We calculated the density and volume per atom of 14 crystals that contain carbon with PBE in VASP 6.6.1, and the results are listed below. Keep in mind that the mean atomic mass column is taken from the formula, not from the calculations.

```
crystal              mean atomic mass (u)  density (g/cm³)  volume per atom (Å³)
C3N (P1)                             12.5              2.7                  7.57
Al3C2 (C2/m)                         21.0              3.0                 11.47
AlC (Cmcm)                           19.5              3.1                 10.52
ZnC3 (P6_3/mmc)                      25.4              3.4                 12.34
SnC2 (I4/mmm)                        47.6              4.3                 18.19
TaC3 (ReO3 type)                     54.2              4.8                 18.61
ZnSb2C (I-42d)                       80.2              6.0                 22.04
Zr2SiC2 (Immm)                       46.9              6.1                 12.86
Zr3TiC4 (Cmmm)                       46.2              6.2                 12.38
ReSbC3 (P6/mmm)                      68.8              6.3                 18.17
In2C (antifluorite)                  80.6              6.7                 19.84
HfC5 (P-62m)                         39.8              6.9                  9.60
RuC2 (P6/mmm)                        41.7              7.2                  9.57
Zr2Pb3C3 (P6/mmm)                   105.0              7.2                 24.07
```

A larger volume per atom mostly goes with a higher mean atomic mass here, although the trend is not strict. Not every crystal fits, though. Al3C2 has a larger volume per atom than RuC2 (11.47 Å³ against 9.57 Å³), yet a lower mean atomic mass (21.0 u against 41.7 u). The volume per atom ranges from 7.57 Å³ for C3N up to 24.07 Å³ for Zr2Pb3C3. With PBE, volumes are usually a bit larger than the measured values, and the densities correspondingly a bit too low.